## Computed ionisation energy and electron affinity for films with (11-20) faces

The table collects the calculated ionisation energy and electron affinity of 10 films with (11-20) faces, obtained with HSE06@PBE as implemented in GPAW. The geometries used here had been obtained beforehand by relaxation with PBE.

```
crystal           crystal structure    film  ionisation energy (eV)  electron affinity (eV)
AlIn2AsP2(11-20)               P3m1   6.2 Å                   5.738                    4.42
Al2AsP(11-20)                  P3m1  11.9 Å                   5.898                    3.59
ZnCdTe2(11-20)                  R3m   9.0 Å                   5.745                    3.54
MgHg2SeS2(11-20)               P3m1   4.3 Å                   6.617                    3.50
Zn2TeSe(11-20)                 P3m1   8.4 Å                   6.070                    3.45
Li4CdP2(11-20)                 R-3m   8.7 Å                   4.721                    3.09
ZnBeSe2(11-20)                 P3m1   7.7 Å                   6.562                    2.95
AlBN2(11-20)                   P3m1   8.6 Å                   6.012                    2.12
Sr2IBrCl2(11-20)                R3m   7.2 Å                   6.486                    1.83
Cs2O(11-20)                    R-3m  10.6 Å                   3.203                    1.39
```

Values of the electron affinity range from 1.39 eV for Cs2O(11-20) to 4.42 eV for AlIn2AsP2(11-20). When the crystals are compared by electron affinity, no consistent pattern in the ionisation energy emerges. A mean electron affinity of 3.70 eV is obtained for the 3 crystals that contain phosphorus, and one of 2.68 eV for the rest.